Calculations with PBEsol in VASP give the effective hole mass and minimum direct gap of 9 crystals of four elements. The table collects the results. The column for mean atomic mass is taken from the formula alone, not from the calculations.

| crystal | structure | hole mass (mₑ) | mean atomic mass (u) | minimum direct gap (eV) |
|---|---|---|---|---|
| Ga8SbAs6P | Pmm2 | 0.1 | 73 | 0.31 |
| Al3GaInAs5 | Imm2 | 0.2 | 64 | 0.90 |
| AlGa3TlP5 | R3m | 0.2 | 60 | 0.58 |
| Ti2SnPbO6 | Fm-3m | 0.4 | 52 | 1.23 |
| HfTi2Pb3O9 | Cmm2 | 0.5 | 69 | 2.50 |
| Y3Sc2In3N8 | Cm | 0.5 | 51 | 1.14 |
| VPb2AsO6 | Amm2 | 0.6 | 64 | 1.41 |
| Cs2SeI3Br3 | R3m | 1.0 | 107 | 1.31 |
| AlAgGe2O6 | R-3 | 2.9 | 38 | 1.97 |

- Of all entries, HfTi2Pb3O9 has the largest minimum direct gap (2.50 eV). At the other end stands Ga8SbAs6P, with 0.31 eV.
- Crystals with a larger effective hole mass tend to have a larger minimum direct gap as well. The rule is not strict.
- Cs2SeI3Br3 is an exception. Its effective hole mass is larger than that of HfTi2Pb3O9 (1.0 mₑ against 0.5 mₑ). Yet its minimum direct gap, 1.31 eV, is smaller than that of HfTi2Pb3O9, 2.50 eV.
- On average, the minimum direct gap is 0.60 eV for the 3 crystals that contain gallium, and 1.59 eV for the rest.